## Crystals of space group P4/mmm: volume per atom, effective electron mass, minimum direct gap and effective hole mass

In the following table I have gathered the volume per atom, effective electron mass, minimum direct gap and effective hole mass of 13 crystals of space group P4/mmm, which were obtained from r2SCAN calculations carried out in VASP 6.6.1.

```
crystal,volume per atom (Å³),electron mass (mₑ),minimum direct gap (eV),hole mass (mₑ)
Pb4Te2SeS,31.7,0.18,0.32,0.1
CaMg2AsN,17.1,0.07,0.40,0.2
YAlN2,12.1,0.13,0.96,0.3
CsCdIBr2,37.0,0.16,1.23,0.7
ScAl2InN4,10.4,0.33,1.47,0.5
HfSnO4,10.8,0.26,1.56,0.9
ZrTiSn2O6,13.1,0.26,1.94,0.4
ZrTi2Pb3O9,12.9,0.78,1.97,0.5
Ag2ClF,18.0,0.34,2.68,0.6
Ca2SO,19.0,0.42,2.75,0.8
NaScSn2O6,12.6,0.36,2.83,1.5
Cs2SrV4O12,18.6,2.39,2.96,2.8
Sr3Hf2SnO9,13.7,0.44,4.13,1.3
```

In most cases, the crystals with a larger minimum direct gap are also the ones whose effective electron mass is larger, so the two properties tend to rise together. One exception can be seen when comparing NaScSn2O6 with ZrTi2Pb3O9. Although NaScSn2O6 has the larger minimum direct gap (2.83 eV against 1.97 eV), its effective electron mass of 0.36 mₑ is smaller than that of ZrTi2Pb3O9, which is 0.78 mₑ. The two ends of the range of effective electron mass are Cs2SrV4O12, with the largest effective electron mass of 2.39 mₑ, and CaMg2AsN, with the smallest effective electron mass of 0.07 mₑ.